Using VASP 6.6.1 at the PBEsol level, we computed the band gap and formation energy of 14 crystals of space group R3m that contain sulfur. The table collects these results. The mean atomic mass in the table is not a result of the calculations. It follows from the formula alone.

| crystal | mean atomic mass (u) | band gap (eV) | formation energy (eV/atom) |
|---|---|---|---|
| Ti4SeS7 | 41 | 0.00 | -1.307 |
| Zr4Te3SeS4 | 80 | 0.00 | -1.247 |
| K4Ta3NbS12 | 59 | 0.21 | -1.017 |
| Sc2CS | 33 | 0.71 | -0.848 |
| MgSnSeS | 64 | 0.36 | -0.847 |
| Mg3Hg2Se3S2 | 78 | 0.21 | -0.827 |
| Zn5Te2S3 | 68 | 0.15 | -0.577 |
| LiSbS2 | 48 | 0.89 | -0.563 |
| Cd5TeS4 | 82 | 0.00 | -0.541 |
| Pb5Te2Se2S | 148 | 0.36 | -0.466 |
| Zn2Hg3Se2S3 | 99 | 0.00 | -0.381 |
| Ga4CdAs4S | 72 | 0.37 | -0.370 |
| Ag4Sb4Se7S | 94 | 0.00 | -0.182 |
| BiSbTe2S | 124 | 0.00 | 0.003 |

No crystal in the table exceeds BiSbTe2S in formation energy (0.003 eV/atom), and none falls below Ti4SeS7 (-1.307 eV/atom). In most cases, the crystal with the higher mean atomic mass also has the higher formation energy.

Compare Zr4Te3SeS4 with LiSbS2. Although Zr4Te3SeS4 has the higher mean atomic mass of the two (80 u against 48 u), its formation energy of -1.247 eV/atom is lower than the -0.563 eV/atom of LiSbS2. Averaged over the 3 crystals that contain antimony, the formation energy is -0.247 eV/atom. For the remaining crystals the average is -0.766 eV/atom.